# Results for crystals that contain vanadium: volume per atom and density

We calculate volume per atom and density for 8 crystals that contain vanadium with LDA, running VASP, and list the results below. Unlike the other columns, the mean atomic mass is read off the formula rather than computed.

```
crystal,mean atomic mass (u),volume per atom (Å³),density (g/cm³)
TaNbV2S8 (C2/m),52.7,16.912,5.173
ScVSi2 (Pmn2_1),38.0,14.710,4.292
V2WO8 (Cmm2),37.6,12.385,5.043
Ti4V2CN (P-3m1),39.9,12.320,5.381
TiV2RuO8 (Imm2),31.6,9.762,5.370
V3CN2 (R32),32.1,8.387,6.363
HfVO4 (I-4m2),48.9,11.901,6.824
VIrO4 (Cmmm),51.2,9.962,8.533
```

- The table shows the volume per atom mostly running against the density: higher density, smaller volume per atom.
- Compare HfVO4 with TiV2RuO8: the density of HfVO4 is higher (6.824 g/cm³ against 5.370 g/cm³), and still its volume per atom is larger, at 11.901 Å³ against 9.762 Å³.
- The comparison of HfVO4 and TiV2RuO8 follows from the atomic masses. The atoms of HfVO4 average 48.9 u, those of TiV2RuO8 only 31.6 u. With density given by mean atomic mass over volume per atom, HfVO4 ends up denser even though its volume per atom is larger.
- Among these crystals, TaNbV2S8 shows the largest volume per atom (16.912 Å³), while V3CN2 shows the smallest (8.387 Å³).

Densities from LDA usually run slightly high, because the method gives volumes slightly smaller than measured.